### Calculated lattice parameter c, density and density of states near the Fermi level of crystals of space group Amm2 that contain carbon

We calculated the lattice parameter c, density and density of states near the Fermi level of 8 crystals of space group Amm2 that contain carbon using LDA as implemented in VASP 6.6.1. The table below collects the values. No calculation was needed for the mean atomic mass, which followed from each formula. As usual with LDA, the volumes were probably a little too small and the densities a little too high. Not all of these crystals were necessarily makeable, and calculations like these could not tell. Some existed only on paper.

| crystal | c (Å) | mean atomic mass (u) | density (g/cm³) | DOS within 0.2 eV of the Fermi level (states/eV per atom) |
|---|---|---|---|---|
| Ta2WCN2 | 5.12 | 98 | 14.625 | 0.14 |
| Ta2MoCN2 | 5.11 | 83 | 12.471 | 0.18 |
| Ta2NbCN2 | 5.15 | 82 | 12.111 | 0.23 |
| Ta2VCN2 | 5.05 | 75 | 11.651 | 0.20 |
| TiTa2CN2 | 5.05 | 75 | 11.198 | 0.49 |
| CuRuBC | 7.43 | 47 | 8.817 | 0.44 |
| CoCuBC | 7.19 | 36 | 7.669 | 0.52 |
| NiCuBC | 7.16 | 36 | 7.424 | 0.34 |

Broadly, the crystals with the higher densities were those with the lower densities of states near the Fermi level. One exception was TiTa2CN2 compared with NiCuBC. Its density was higher, at 11.198 g/cm³ versus 7.424 g/cm³, but its density of states near the Fermi level, at 0.49 states/eV per atom, was higher than the 0.34 states/eV per atom of NiCuBC. Among these crystals, CoCuBC had the highest density of states near the Fermi level, at 0.52 states/eV per atom, and Ta2WCN2 the lowest, at 0.14 states/eV per atom. The mean density of states near the Fermi level was 0.25 states/eV per atom for the 5 crystals that contain tantalum and 0.43 states/eV per atom for the remainder.